Here we compare 6 crystals that contain lead. For each one the table gives the formation energy, mean nearest-neighbour distance and density of states near the Fermi level. The values come from SCAN calculations in GPAW.

| crystal | structure | formation energy (eV/atom) | mean nearest-neighbour distance (Å) | DOS within 0.2 eV of the Fermi level (states/eV per atom) |
|---|---|---|---|---|
| PtPb2 | fluorite | −0.2336 | 2.897 | 0.4 |
| SiPb | I-4m2 | 0.6026 | 2.863 | 0.4 |
| LaPb3 | Cu3Au type | −0.6472 | 3.478 | 0.6 |
| SiPb | CsCl type | 0.7170 | 3.113 | 0.6 |
| SiPb | zinc blende | 0.3866 | 2.669 | 0.1 |
| Ga2PbH2 | P-3m1 | 0.2551 | 1.881 | 0.2 |

The mean nearest-neighbour distance and the density of states near the Fermi level tend to rise together. A larger mean nearest-neighbour distance usually goes with a higher density of states near the Fermi level. Ga2PbH2 has a mean nearest-neighbour distance of 1.881 Å and a density of states near the Fermi level of 0.2 states/eV per atom. SiPb (zinc blende) has a larger mean nearest-neighbour distance, 2.669 Å. Its density of states near the Fermi level, 0.1 states/eV per atom, is nonetheless lower. This pair goes against the trend.